Crystals of four elements: density, mean nearest-neighbour distance and formation energy

The table gives density, mean nearest-neighbour distance and formation energy for 18 crystals of four elements, calculated with SevenNet-l3i5+D3(BJ) in SevenNet 0.13.0. Unlike the other columns, mean atomic mass is taken from the formula, not calculated.

| crystal | density (g/cm³) | mean nearest-neighbour distance (Å) | mean atomic mass (u) | formation energy (eV/atom) |
|---|---|---|---|---|
| NaLiCO3 (P6_3/mmc) | 2.090 | 1.6698 | 14.99 | -1.724 |
| Mg2SiGeO6 (Cc) | 3.566 | 1.7494 | 24.53 | -2.527 |
| Mg2GeSnO6 (Cc) | 4.328 | 1.8787 | 33.59 | -2.058 |
| Li2NbOF5 (P3_1) | 3.635 | 1.9316 | 24.20 | -2.998 |
| YScTa2O8 (C2) | 7.352 | 1.9622 | 51.98 | -3.237 |
| ZrAl2PbO6 (R32) | 7.116 | 1.9749 | 44.84 | -2.607 |
| ZrTiPb2O6 (Amm2) | 7.714 | 2.0261 | 64.95 | -2.417 |
| BaSrTi2O6 (R3m) | 5.500 | 2.0680 | 41.67 | -3.202 |
| ZnCd2Sn3O6 (Cm) | 5.678 | 2.1256 | 61.86 | -1.182 |
| Ba2TiPbO6 (Amm2) | 6.995 | 2.1352 | 62.57 | -2.482 |
| Ba2ZrTiO6 (Amm2) | 5.921 | 2.1381 | 50.97 | -3.248 |
| Ba2TiSnO6 (P4/mmm) | 6.546 | 2.1794 | 53.72 | -2.749 |
| CuSbBr2F2 (Pmn2_1) | 5.384 | 2.2377 | 63.85 | -1.221 |
| In2Cu2Se3S (C2) | 5.530 | 2.3802 | 78.21 | -0.424 |
| YTaBr7F (P1) | 4.475 | 2.4337 | 84.82 | -1.711 |
| Al3In3Se4S2 (Cm) | 4.282 | 2.4846 | 67.12 | -0.599 |
| ZrHf2TiSe8 (I-42m) | 6.755 | 2.5975 | 93.99 | -1.043 |
| In6Te4SeS (Cm) | 6.227 | 2.7642 | 109.20 | -0.355 |

At the ends of the mean nearest-neighbour distance range stand NaLiCO3, with 1.6698 Å, and In6Te4SeS, with 2.7642 Å. Crystals with a higher mean atomic mass mostly have a larger mean nearest-neighbour distance as well. ZrTiPb2O6 and Ba2ZrTiO6 go against this tendency. The mean atomic mass of ZrTiPb2O6 is 64.95 u and that of Ba2ZrTiO6 is 50.97 u, but the mean nearest-neighbour distance of ZrTiPb2O6, 2.0261 Å, is smaller than that of Ba2ZrTiO6, 2.1381 Å. The tendency likewise fails for YScTa2O8 against BaSrTi2O6: a higher mean atomic mass (51.98 u against 41.67 u) goes with a smaller mean nearest-neighbour distance (1.9622 Å against 2.0680 Å).